# Computed elastic constant C13 and maximum zone-centre phonon frequency without LO shift for a set of crystals of space group P-3m1

Listed: elastic constant C13 and maximum zone-centre phonon frequency without LO shift of 14 crystals of space group P-3m1. All values were calculated with MACE-MPA-0 in MACE 0.3.16.

| crystal | C13 (GPa) | max. phonon at Γ, no LO shift (cm⁻¹) |
|---|---|---|
| TiNbC2 | 176.39 | 576.1 |
| Co2PdSi6 | 141.21 | 368.9 |
| LaAl2BiO6 | 140.20 | 810.3 |
| ZnCu2O3 | 136.04 | 408.2 |
| ZrTa2Ge3 | 121.15 | 225.1 |
| YScV2O6 | 114.96 | 582.3 |
| LuScO3 | 113.02 | 582.8 |
| VMoSe2 | 104.36 | 215.5 |
| TiAl3Ir2 | 87.48 | 293.9 |
| ScGa3Cu4O8 | 83.44 | 679.4 |
| CrAuS2 | 77.98 | 260.1 |
| Ni3Ag2Au | 65.13 | 186.0 |
| BaAu2SnO4 | 49.19 | 599.2 |
| Mg3Te2Se | 28.54 | 267.4 |

The elastic constant C13 of TiNbC2, 176.39 GPa, is the highest elastic constant C13 in the table. At the other end stands Mg3Te2Se with 28.54 GPa. The elastic constant C13 is of no clear help in judging the maximum zone-centre phonon frequency without LO shift for these crystals. Mean elastic constant C13: 64.10 GPa for the 3 crystals that contain gold, 113.34 GPa for all others. Co2PdSi6 and LaAl2BiO6 have nearly the same elastic constant C13 (141.21 GPa and 140.20 GPa) but clearly different maximum zone-centre phonon frequencies without LO shift (368.9 cm⁻¹ and 810.3 cm⁻¹).